Each of the 11 films that contain manganese in the table was calculated with rev-vdW-DF2 in VASP, and the rows give the resulting work function and net spin moment per atom. Lattice and atomic positions were taken from an earlier relaxation carried out with PBEsol.

| crystal | crystal structure | film | work function (eV) | net moment per atom (μB) |
|---|---|---|---|---|
| Mn2CuSn(100) | Ama2 | 8.6 Å | 4.6 | 1.362 |
| TiMnRhGe(110) | F-43m | 12.6 Å | 4.6 | 0.202 |
| LaMnSi(100) | P4/nmm | 10.0 Å | 3.1 | 0.567 |
| Mn2Fe5Si7(110) | – | 14 Å, Mn at the surface | 5.0 | 0.185 |
| VMnO4(100) | Cmmm | 12.6 Å | 6.5 | 0.542 |
| Ti8Mn4C3O3(110) | – | 7 Å, Mn at the surface | 3.9 | 0.589 |
| V2MnCo(110) | P4/mmm | 8.1 Å | 4.8 | 0.107 |
| MnAs(001) | Pnma | 8.9 Å | 4.9 | 1.009 |
| MnB(001) | Pnma | 6.1 Å | 5.0 | 0.755 |
| MnFeNiPt(110) | P4mm | 11.4 Å | 4.9 | 1.867 |
| MnSb(11-20) | NiAs type | 8.0 Å | 4.5 | 1.558 |

The net spin moment per atom and the work function show no clear relation in this table. No crystal here exceeds MnFeNiPt(110) in net spin moment per atom, which reaches 1.867 μB, and none falls below V2MnCo(110), which comes to 0.107 μB.